### Crystals of space group Pmm2 and their lattice parameter a, estimated Vickers hardness and Poisson's ratio

Calculations with UPET at the PET-OMat-S level have now been completed for 9 crystals of space group Pmm2, and the table gives their lattice parameter a, estimated Vickers hardness and Poisson's ratio.

```json
[
  {"crystal": "AlGaIn2Sb3As", "a (Å)": 4.4630, "estimated Vickers hardness (GPa)": 3.57, "Poisson's ratio": 0.27},
  {"crystal": "B3AsP2", "a (Å)": 3.2822, "estimated Vickers hardness (GPa)": 20.67, "Poisson's ratio": 0.13},
  {"crystal": "Al5GaAs5P", "a (Å)": 4.0291, "estimated Vickers hardness (GPa)": 6.15, "Poisson's ratio": 0.25},
  {"crystal": "AlGaIn2Sb4", "a (Å)": 4.5469, "estimated Vickers hardness (GPa)": 3.28, "Poisson's ratio": 0.27},
  {"crystal": "Si5Ge6Sn", "a (Å)": 4.0248, "estimated Vickers hardness (GPa)": 7.09, "Poisson's ratio": 0.21},
  {"crystal": "AlGaIn2Sb2As2", "a (Å)": 4.3569, "estimated Vickers hardness (GPa)": 3.90, "Poisson's ratio": 0.27},
  {"crystal": "AlIn5P6", "a (Å)": 4.1543, "estimated Vickers hardness (GPa)": 5.05, "Poisson's ratio": 0.27},
  {"crystal": "Al8SbAs7", "a (Å)": 4.0972, "estimated Vickers hardness (GPa)": 5.71, "Poisson's ratio": 0.25},
  {"crystal": "AlBSbP", "a (Å)": 3.4620, "estimated Vickers hardness (GPa)": 3.39, "Poisson's ratio": 0.37}
]
```

Among these crystals, B3AsP2 has the highest estimated Vickers hardness (20.67 GPa) and AlGaIn2Sb4 the lowest (3.28 GPa). Looking across the table, estimated Vickers hardness tends to fall as Poisson's ratio rises, although the trend is not strict. Against this trend, AlBSbP has a higher Poisson's ratio than AlGaIn2Sb4 (0.37 and 0.27), but its estimated Vickers hardness of 3.39 GPa is higher than the 3.28 GPa of AlGaIn2Sb4. The 5 crystals that contain antimony have a mean estimated Vickers hardness of 3.97 GPa, and the others one of 9.74 GPa.